The table lists the effective electron masses of 9 crystals that contain oxygen, calculated with r2SCAN in VASP. The structures used here had been relaxed previously with a separate method, PBEsol. The mean atomic mass is determined by the formula and requires no calculation.

\begin{tabular}{lrr}
\hline
crystal & mean atomic mass (u) & electron mass (mₑ) \\
\hline
Sr2TaBiO6 (Pmm2) & 66.1 & 2.09 \\
Ba3Ta2PbO9 (P-3m1) & 75.0 & 1.48 \\
WMoPb2O8 (I-4) & 68.5 & 1.15 \\
TaSbO5 (I4mm) & 54.7 & 0.99 \\
Ta2Te2O9 (Fdd2) & 58.5 & 0.91 \\
SiO2 (P4\_12\_12) & 20.0 & 0.54 \\
ZrSiSn2O8 (Cmm2) & 40.4 & 0.36 \\
Cd2As2O7 (C2/m) & 44.2 & 0.29 \\
InGaZnO4 (R3m) & 44.8 & 0.22 \\
\hline
\end{tabular}

The effective electron mass ranges from 0.22 mₑ for InGaZnO4 to 2.09 mₑ for Sr2TaBiO6. The table shows a tendency for the effective electron mass to rise with the mean atomic mass. Although InGaZnO4 has a higher mean atomic mass than SiO2 (44.8 u and 20.0 u), its effective electron mass of 0.22 mₑ is smaller than the 0.54 mₑ of SiO2. Such results leave open whether every crystal listed can be synthesized. Several are hypothetical structures.